Elastic constant C44, shear modulus and bulk modulus computed for a set of crystals of space group I4/mmm

Listed below are 17 crystals of space group I4/mmm with their elastic constant C44, shear modulus and bulk modulus, all calculated with SevenNet-0 using SevenNet 0.13.0.

```
crystal     C44 (GPa)  shear modulus (GPa)  bulk modulus (GPa)
Na5Br4F             9                 9.71                  23
TiAu8              11                10.64                 141
CsRb3H2Br2         24                14.18                  23
CoNi2Ge6           19                18.11                 104
ThPd2Ge2           13                19.02                 124
ScNi2Ge2           24                21.95                 128
Ni5Au3             61                32.24                 188
Mg4CuS5            35                33.36                  69
NbMo2              38                34.27                 223
Ce2InO2            37                36.50                  73
Fe2Ni5Ir           73                50.20                 166
CaZn2O3            48                51.58                 134
Hf4CN2             69                84.20                 208
FeCo4             124                85.06                 165
Hf2Nb2C3           74                96.70                 228
HfTi2N3            80               122.85                 288
Ti4CN2            130               161.56                 262
```

Most crystals with a higher elastic constant C44 also show a higher shear modulus. Ni5Au3 has a higher elastic constant C44 than Ce2InO2, 61 GPa against 37 GPa. Its shear modulus is nevertheless lower, 32.24 GPa against 36.50 GPa. Ti4CN2 has the highest elastic constant C44 in the set, 130 GPa, while Na5Br4F has the lowest elastic constant C44, 9 GPa. The mean elastic constant C44 is 93 GPa for the 3 crystals that contain nitrogen and 42 GPa for the others.